Calculated with B3LYP in VASP, the band gaps of 12 crystals that contain sulfur are listed here. Relaxation of the structures was done earlier, with PBEsol. The mean atomic masses are fixed by the formulas and were not calculated.

```
crystal     structure  mean atomic mass (u)  band gap (eV)
FeSO4            Pnma                    25           3.81
BaSO3            Pnma                    43           6.51
Ga2SeS2            Cc                    57           2.44
PbSO3            Pnma                    57           5.52
Zn5Se2S3           Cm                    58           3.03
Zn2SeS            R3m                    60           2.99
GaCd2AgS4      Pmn2_1                    66           2.54
LaCuS2         P2_1/c                    67           2.70
La2SO2          P-3m1                    68           4.62
PdTeS          Pca2_1                    89           0.00
Cd2TeS           P3m1                    96           1.27
Cd3Hg2Te4S         Cm                   128           0.96
```

The band gap is largest for BaSO3 and smallest for PdTeS. Band gap and mean atomic mass tend to move in opposite directions in this table.

An exception is La2SO2. Its band gap, 4.62 eV, is larger than that of Ga2SeS2, 2.44 eV, but its mean atomic mass, 68 u, is higher than the 57 u of Ga2SeS2. For the 4 crystals that contain oxygen, the band gap averages 5.12 eV. The remaining crystals average 1.99 eV.